Table of mean nearest-neighbour distances for crystals that contain oxygen

The data cover 6 crystals that contain oxygen. Their mean nearest-neighbour distances were computed in the chgnet package at the CHGNet 0.3.0 level. Unlike the other columns, the mean atomic mass is fixed by the formula.

| crystal | mean atomic mass (u) | mean nearest-neighbour distance (Å) |
|---|---|---|
| HfNbO4 (R-3m) | 56 | 2.18 |
| NaScHf2O6 (I-42m) | 52 | 2.14 |
| HfSn3O8 (P2/m) | 55 | 2.09 |
| ZrHfO4 (Pc) | 56 | 2.08 |
| MgZn3O4 (Amm2) | 36 | 1.97 |
| MgTi2O5 (Cmcm) | 25 | 1.90 |

The mean atomic mass and the mean nearest-neighbour distance tend to rise together. Where the mean atomic mass is higher, the mean nearest-neighbour distance is mostly larger too. ZrHfO4 and NaScHf2O6 go against this tendency. ZrHfO4 has the higher mean atomic mass of the two (56 u against 52 u). Yet its mean nearest-neighbour distance is smaller (2.08 Å against 2.14 Å).